The table lists the surface energy and ionisation energy of 9 films that contain lead. All values were calculated with PBEsol in GPAW.

\begin{tabular}{lrrrr}
\hline
crystal & crystal structure & film & surface energy (J/m²) & ionisation energy (eV) \\
\hline
Sn2PbSe2S(10-10) & P-3m1 & 3.6 Å & 0.51 & 4.531 \\
SnPbSe2(11-20) & R-3m & 8.5 Å & 0.33 & 4.585 \\
Pb3TeSe2(110) & P2/m & 11.4 Å & 0.43 & 4.656 \\
SiGe2Pb(11-20) & P3m1 & 8.3 Å & 0.70 & 4.664 \\
Pb2SeS(11-20) & R-3m & 4.3 Å & 0.26 & 4.822 \\
Pb5Te2Se3(100) & C2/m & 12.7 Å & 0.39 & 4.824 \\
Cd2PbS3(100) & Imm2 & 8.4 Å & 0.30 & 5.107 \\
PbCl2(110) & fluorite & 7.3 Å & 0.23 & 6.439 \\
PbBrF(100) & P4/nmm & 8.3 Å & 0.24 & 6.449 \\
\hline
\end{tabular}

Sort the crystals by surface energy. The ionisation energy then mostly falls. So a higher surface energy tends to mean a lower ionisation energy. SiGe2Pb(11-20) has a higher surface energy than SnPbSe2(11-20) (0.70 J/m² against 0.33 J/m²). Yet its ionisation energy is higher: 4.664 eV against 4.585 eV. SiGe2Pb(11-20) has the highest surface energy in the table, 0.70 J/m². The lowest surface energy belongs to PbCl2(110), with 0.23 J/m².